## Linear thermal expansion coefficient at 300 K, Debye temperature, band gap and density of states near the Fermi level across crystals of space group P-3m1

The table lists linear thermal expansion coefficient at 300 K, Debye temperature, band gap and density of states near the Fermi level for 7 crystals of space group P-3m1, all computed with PBEsol in Quantum ESPRESSO 7.5. Measured band gaps are usually larger than those calculated with PBEsol.

```
crystal   linear thermal expansion at 300 K (×10⁻⁶/K)  elastic Debye temperature (K)  band gap (eV)  DOS within 0.2 eV of the Fermi level (states/eV per atom)
YSc2N3                                           8.29                          772.4          0.000                                                      0.028
WMoC2                                            4.74                          677.8          0.000                                                      0.329
CaAl2Si2                                        11.04                          497.5          0.000                                                      0.146
SrCd2Sb2                                        14.41                          183.5          0.000                                                      0.028
VMoC2                                            5.98                          816.2          0.000                                                      0.717
Al3NiRu2                                         8.21                          567.0          0.000                                                      0.234
SrAl2Si2                                        10.73                          425.5          0.000                                                      0.149
```

The largest linear thermal expansion coefficient at 300 K belongs to SrCd2Sb2 (14.41 ×10⁻⁶/K) and the smallest to WMoC2 (4.74 ×10⁻⁶/K). Crystals with a larger linear thermal expansion coefficient at 300 K mostly have a lower density of states near the Fermi level. An exception: CaAl2Si2 has a larger linear thermal expansion coefficient at 300 K than YSc2N3 (11.04 ×10⁻⁶/K, 8.29 ×10⁻⁶/K), and still its density of states near the Fermi level is higher (0.146 states/eV per atom, 0.028 states/eV per atom).